Calculations with HSE06 in the unnamed plane-wave code gave the lattice parameter a, minimum direct gap and lattice parameter b of 7 crystals of space group Fmm2 that contain sulfur, which are collected in the table.

| crystal | a (Å) | minimum direct gap (eV) | b (Å) |
|---|---|---|---|
| MgCu2SiSe2S2 | 7.8198 | 2.40 | 7.88 |
| CdCu2SiSe2S2 | 7.8971 | 1.89 | 7.97 |
| TiZnCu2Se2S2 | 7.7742 | 1.62 | 7.82 |
| MgAg2GeSe2S2 | 7.9392 | 1.43 | 8.15 |
| CdAg2GeSe2S2 | 8.0414 | 1.14 | 8.25 |
| ZnAg2GeSe2S2 | 7.6785 | 1.06 | 7.92 |
| ZnCu2SnSe2S2 | 7.8200 | 0.91 | 7.92 |

As a tendency, the crystals whose lattice parameter b is larger also show a larger lattice parameter a. Compared with MgCu2SiSe2S2, ZnAg2GeSe2S2 has a larger lattice parameter b, 7.92 Å against 7.88 Å. Its lattice parameter a, however, is smaller: 7.6785 Å against 7.8198 Å.